The values below are calculated with MACE-MPA-0 in MACE and cover the surface energy and mean nearest-neighbour distance of 15 films that contain hafnium.

```
crystal         crystal structure    film  surface energy (J/m²)  mean nearest-neighbour distance (Å)
HfVO4(100)                P-42_1m   4.7 Å                   0.84                               1.8572
HfTiO4(100)                  C2/m   6.1 Å                   1.46                               1.9200
HfO2(010)                  P2_1/c   7.8 Å                   2.41                               2.0217
HfTi2C3(10-10)              P-3m1  10.9 Å                   3.69                               2.0953
Hf2CN(110)                 P4/mmm   4.6 Å                   1.78                               2.1877
Hf6CN5(100)                  C2/m  13.5 Å                   1.27                               2.2208
HfNi2Si2(100)              I4/mmm   3.7 Å                   2.05                               2.3257
HfVSi4(010)                  Amm2   7.1 Å                   1.77                               2.4706
HfPdSi(010)                  Pnma   3.9 Å                   1.99                               2.5849
HfCo(110)               CsCl type   6.6 Å                   1.68                               2.6457
HfTi3(110)                 P4/mmm   4.2 Å                   1.36                               2.6686
Hf3Ge2(100)                P4/mbm  10.7 Å                   2.02                               2.7124
HfOs(110)               CsCl type   9.1 Å                   2.26                               2.7440
HfWTe8(100)                  P422  19.4 Å                   0.09                               2.8585
HfGaAu(11-20)               P-6m2   4.5 Å                   1.25                               2.8614
```

The mean nearest-neighbour distance ranges from 1.8572 Å for HfVO4(100) to 2.8614 Å for HfGaAu(11-20). We find no clear connection between the surface energy and the mean nearest-neighbour distance of these crystals. Close agreement in surface energy, 1.27 J/m² for Hf6CN5(100) and 1.25 J/m² for HfGaAu(11-20), comes with a clear difference in mean nearest-neighbour distance, 2.2208 Å and 2.8614 Å.